Crystals of space group P4/mmm: mean nearest-neighbour distance, density and elastic constant C12

The table lists the mean nearest-neighbour distance, density and elastic constant C12 of 13 crystals of space group P4/mmm, calculated with MACE-MPA-0 in MACE 0.3.16.

| crystal | mean nearest-neighbour distance (Å) | density (g/cm³) | C12 (GPa) |
|---|---|---|---|
| Ta2Al5Ru | 2.6891 | 7.979 | 192 |
| Zn2NiAu | 2.6845 | 11.362 | 97 |
| Fe2PdIr | 2.6568 | 12.370 | 51 |
| CoNiW2 | 2.5576 | 15.034 | 369 |
| Al3Co | 2.5403 | 4.142 | 64 |
| Gd4BiSbO4 | 2.5201 | 8.183 | 73 |
| Sc2PN | 2.4825 | 3.633 | 113 |
| Ni2SiGe | 2.4724 | 7.096 | 119 |
| ZrTaB2 | 2.3754 | 9.099 | 192 |
| TiTaNb2C4 | 2.2261 | 8.694 | 157 |
| NbSnPb2O6 | 2.2142 | 8.548 | 111 |
| Ba2TiMnO6 | 2.1647 | 6.094 | 65 |
| NaLaTi2O6 | 2.1001 | 4.910 | 101 |

The values show no systematic dependence of the elastic constant C12 on the density. Of the crystals listed, CoNiW2 has the highest elastic constant C12 (369 GPa) and Fe2PdIr the lowest (51 GPa). Among the crystals, the 3 that contain nickel average 195 GPa in elastic constant C12, against 112 GPa for the remainder.